Results for crystals that contain boron: minimum direct gaps

Runs in ABINIT with LDA gave the minimum direct gaps of the 10 crystals that contain boron listed in the table. Before these runs, the structures had been relaxed using r2SCAN. The column for mean atomic mass came from the chemical formula alone, not from any calculation. The calculations left open whether each of these crystals can be made. Some were only ever described on paper.

\begin{tabular}{lrrr}
\hline
crystal & structure & mean atomic mass (u) & minimum direct gap (eV) \\
\hline
InBAsP & Pmn2\_1 & 57.9 & 0.1 \\
BN & zinc blende & 12.4 & 8.8 \\
LiBO2 & P2\_1/c & 12.4 & 5.6 \\
B3SbAsP & Cm & 43.3 & 1.1 \\
B2SbP & R3m & 43.6 & 1.5 \\
B4PN3 & Pm & 14.5 & 1.7 \\
Al2BN3 & P6\_3mc & 17.8 & 4.7 \\
Ga3B2N5 & I-4m2 & 30.1 & 3.0 \\
ScGa2BN4 & P3m1 & 31.4 & 2.5 \\
ScBN2 & P3m1 & 20.9 & 1.9 \\
\hline
\end{tabular}

A higher mean atomic mass tended to go with a smaller minimum direct gap in this table. Against this tendency, the minimum direct gap of Ga3B2N5 (3.0 eV) was larger than that of B4PN3 (1.7 eV), even though Ga3B2N5 had the higher mean atomic mass (30.1 u against 14.5 u). The minimum direct gap ranged from 0.1 eV for InBAsP up to 8.8 eV for BN. Mean minimum direct gap: 1.1 eV for the 4 crystals that contain phosphorus, 4.4 eV for the others.